The table below lists the formation energy and volume per atom of 8 crystals that contain tin, calculated with PBE+D3(BJ) in VASP. The mean atomic mass listed in the table follows from the composition and requires no calculation.

| crystal | structure | formation energy (eV/atom) | volume per atom (Å³) | mean atomic mass (u) |
|---|---|---|---|---|
| Mo3SnTe8 | Pm | -0.13 | 25.3 | 118.9 |
| Sn2Te3Se | Cm | -0.19 | 28.9 | 116.5 |
| HfSn3Se8 | Cm | -0.58 | 25.4 | 97.2 |
| TaMo2SnSe8 | P-6m2 | -0.50 | 21.4 | 93.6 |
| Sn3TeSe3S2 | Cm | -0.36 | 25.8 | 87.2 |
| Sn4TeS7 | P3m1 | -0.45 | 23.5 | 68.9 |
| ZnSn5O6 | P4mm | -1.29 | 17.3 | 62.9 |
| Mo2Sn2SeS7 | P3m1 | -0.48 | 19.8 | 61.1 |

Crystals with a higher mean atomic mass tend to have a larger volume per atom as well. An exception is Mo3SnTe8: its mean atomic mass (118.9 u) is higher than that of Sn3TeSe3S2 (87.2 u), yet its volume per atom (25.3 Å³) is smaller than that of Sn3TeSe3S2 (25.8 Å³). The volume per atom is largest for Sn2Te3Se (28.9 Å³) and smallest for ZnSn5O6 (17.3 Å³). The 4 crystals that contain tellurium have a mean volume per atom of 25.9 Å³, compared with 21.0 Å³ for the remainder.

Calculations of this kind do not establish whether all of these crystals can be made, and some of them exist only on paper.